For 18 crystals that contain zirconium we have calculated the longitudinal speed of sound, formation energy and transverse speed of sound with PBE, using the unnamed plane-wave code, and the results are collected in the following table.

```
crystal      structure  longitudinal speed of sound (km/s)  formation energy (eV/atom)  transverse speed of sound (km/s)
Zr3Ta2C5          R-3m                               7.394                       −0.86                              4.50
ZrSi2             Fddd                               7.317                       −0.57                              4.48
ZrSi2             Cmcm                               7.203                       −0.67                              4.42
CaMgZr2P4       P4/mmm                               6.582                       −1.02                              3.78
Ba3Zr2SnO9        Cmmm                               6.451                       −2.93                              3.76
BaSrZr2O6         Pmm2                               6.574                       −3.26                              3.70
ZrHfGe2O8          I-4                               6.774                       −2.53                              3.52
Zr3Hf3N8          Imm2                               6.391                       −1.53                              3.34
Sr2ZrTiO6         Amm2                               6.193                       −3.18                              3.21
ZrTiGe            Cmcm                               5.696                       −0.63                              3.13
Zr3TiO8           C222                               7.159                       −3.30                              3.06
ZrGeO4            P2/c                               6.719                       −2.40                              3.02
Zr4Ni3PdSn4      P-43m                               5.214                       −0.71                              2.95
Zr3HfO8           C222                               6.443                       −3.43                              2.75
Zr4SeS7            R3m                               4.406                       −1.53                              2.62
ZrHfO4            C2/m                               6.053                       −3.44                              2.62
ZrHf2SnO8           Cm                               5.828                       −2.97                              2.57
BaZrAg2Te4        Cmm2                               2.320                       −0.75                              1.25
```

On the whole, the longitudinal speed of sound is higher where the transverse speed of sound is higher. This is a tendency, not a strict law. One departure from the rule is found in Ba3Zr2SnO9, whose transverse speed of sound of 3.76 km/s is higher than the 3.06 km/s of Zr3TiO8, while its longitudinal speed of sound of 6.451 km/s is lower than the 7.159 km/s of Zr3TiO8.

Of all the crystals in the table, Zr3Ta2C5 has the highest longitudinal speed of sound, 7.394 km/s, and BaZrAg2Te4 the lowest, 2.320 km/s. Taking the 3 crystals that contain barium on their own, we find a mean longitudinal speed of sound of 5.115 km/s. For the remaining crystals the mean is 6.358 km/s. These calculations do not tell us whether every crystal listed can be made. Some of them have so far existed only on paper.